### Crystals with the zinc-blende structure: lattice parameter a, band gap and density

Below are the lattice parameter a, band gap and density of 9 crystals with the zinc-blende structure. All values come from revTPSS calculations run in VASP.

```
crystal   a (Å)  band gap (eV)  density (g/cm³)
BeS      4.8753           3.18            2.354
BeSe     5.1659           2.71            4.239
BeTe     5.6467           2.01            5.040
BAs      4.7855           1.08            5.196
ZrTe     6.4638           0.00            5.382
InSb     6.5462           0.00            5.602
ZnTe     6.0737           1.53            5.721
MoC      4.6665           0.00            7.057
TaGe     5.7963           0.00            8.649
```

Going down the group in the series BeS 3.18 eV, BeSe 2.71 eV, BeTe 2.01 eV, the band gap decreases at every step. There is a tendency for a higher density to come with a smaller band gap, with some exceptions.

One exception is ZnTe compared with ZrTe: ZnTe has the higher density of the two (5.721 g/cm³ against 5.382 g/cm³), yet its band gap is larger (1.53 eV against 0.00 eV). On average, the band gap is 2.63 eV for the 3 crystals that contain beryllium and 0.43 eV for all others.